Computed band gaps of crystals that contain selenium

Let's look at 10 crystals that contain selenium. We use GPAW 26.7.0 with HSE06@PBE to calculate their band gaps, and the table sums them up. Before these calculations, we relax the crystal structures with a different method, PBEsol. Unlike the other columns, the mean atomic mass follows from the formula rather than from the calculations.

| crystal | structure | mean atomic mass (u) | band gap (eV) |
|---|---|---|---|
| Mg4Se3S | Cc | 45.77 | 3.69 |
| Zn2BeSeS2 | Imm2 | 47.14 | 3.79 |
| Mg5HgTeSe4S | Cm | 66.47 | 2.24 |
| RbGa4Tl3Te4Se4 | C222 | 112.74 | 1.25 |
| NaInSe2 | I4/mcm | 73.94 | 2.13 |
| ZnCd3SeS3 | Cm | 72.22 | 1.98 |
| ZnCdHgSe3 | C222_1 | 102.55 | 1.02 |
| Mg3TeSe2 | I-4m2 | 59.74 | 2.84 |
| K2PdSe2 | Immm | 68.51 | 1.47 |
| Si3SeO8 | C2 | 24.27 | 5.50 |

The table shows a clear tendency. Crystals whose mean atomic mass is higher mostly have a band gap that is smaller. Not every pair follows it. NaInSe2 has a mean atomic mass of 73.94 u and K2PdSe2 one of 68.51 u, but the band gap of NaInSe2 is 2.13 eV, which is larger than the 1.47 eV of K2PdSe2. If we scan the band gap column, Si3SeO8 comes out on top and ZnCdHgSe3 ends up at the bottom.